Calculated mean nearest-neighbour distance, lattice parameter c and density for crystals of space group P4/mmm that contain oxygen

Below are mean nearest-neighbour distance, lattice parameter c and density for 8 crystals of space group P4/mmm that contain oxygen. They come from calculations with PBE+D3(BJ), carried out in the unnamed plane-wave code. The mean atomic mass column comes from the formulas, not from the calculations.

| crystal | mean atomic mass (u) | mean nearest-neighbour distance (Å) | c (Å) | density (g/cm³) |
|---|---|---|---|---|
| CuScO2 | 35.1 | 2.035 | 2.815 | 5.625 |
| AlAgO2 | 41.7 | 2.009 | 3.707 | 5.675 |
| GaAgO2 | 52.4 | 2.076 | 3.581 | 6.744 |
| Sr2ZrHfO6 | 54.1 | 2.238 | 4.138 | 6.336 |
| InAgO2 | 63.7 | 2.227 | 3.398 | 7.226 |
| ScAgO2 | 46.2 | 2.174 | 3.450 | 5.481 |
| AlCuO2 | 30.6 | 1.958 | 3.223 | 4.846 |
| Ba2ZrHfO6 | 64.0 | 2.267 | 4.193 | 7.211 |

Ba2ZrHfO6 has the largest lattice parameter c here, at 4.193 Å, and CuScO2 the smallest, at 2.815 Å. Crystals with a larger lattice parameter c tend to have a higher mean atomic mass as well, though not in every case. For AlAgO2 and InAgO2 the order is different: AlAgO2 has the larger lattice parameter c (3.707 Å versus 3.398 Å), while its mean atomic mass (41.7 u) is lower than that of InAgO2 (63.7 u). When one element is replaced by the next one down its group, the lattice parameter c goes down every time: AlAgO2 3.707 Å, GaAgO2 3.581 Å, InAgO2 3.398 Å.